Results for crystals that contain gallium: band gaps

Calculations with AM05 in SIESTA gave the band gaps of the 9 crystals that contain gallium listed here. Structural relaxation had been done earlier with PBEsol, and those structures were used as input. The mean atomic mass was not a result of the calculations. It followed directly from the formula.

```
crystal      structure  band gap (eV)  mean atomic mass (u)
ZrGa12           Fm-3m          0.000                  71.4
Ga3In2As5           C2          0.151                  81.3
ScAl6GaN8         C2/m          2.528                  24.3
AlGa3In2As6       P3m1          0.151                  76.3
MgGa4CdO8        F-43m          2.341                  38.8
ScAl2GaN4           Cm          3.098                  28.1
YGaPb            P-62m          0.000                 121.9
AlGa3In2Sb6       P3m1          0.000                  99.7
AlGaIn3P5           Cm          1.317                  59.6
```

The mean band gap was 0.405 eV for the 4 crystals that contain indium, and 1.593 eV for the rest. A higher mean atomic mass generally went together with a smaller band gap. One exception was Ga3In2As5: its mean atomic mass was higher than that of ZrGa12 (81.3 u against 71.4 u), yet its band gap was larger (0.151 eV against 0.000 eV).